Table of bulk modulus, formation energy and Young's modulus for crystals of space group Cm

This data set lists the bulk modulus, formation energy and Young's modulus of 7 crystals of space group Cm. All values were calculated with PBEsol in the unnamed code.

```
crystal        bulk modulus (GPa)  formation energy (eV/atom)  Young's modulus (GPa)
ZnCd3HgTe5                     43                      -0.332                     42
Ge6Te2Se3S                     46                      -0.191                     77
AlGa2InSb2AsP                  60                      -0.194                     84
Al2In4P3N3                    102                      -0.209                    112
Zr3HfSi8                      136                      -0.739                    246
ZrHf3Si8                      138                      -0.690                    244
Sc3Al2InN6                    216                      -1.356                    349
```

Of the crystals listed, Sc3Al2InN6 has the lowest formation energy (-1.356 eV/atom) and Ge6Te2Se3S the highest (-0.191 eV/atom). In most cases, the entries with a higher Young's modulus are those with a lower formation energy. AlGa2InSb2AsP and ZnCd3HgTe5 go against this tendency. The Young's modulus of AlGa2InSb2AsP is higher (84 GPa compared with 42 GPa), but its formation energy, at -0.194 eV/atom, is higher than the -0.332 eV/atom of ZnCd3HgTe5.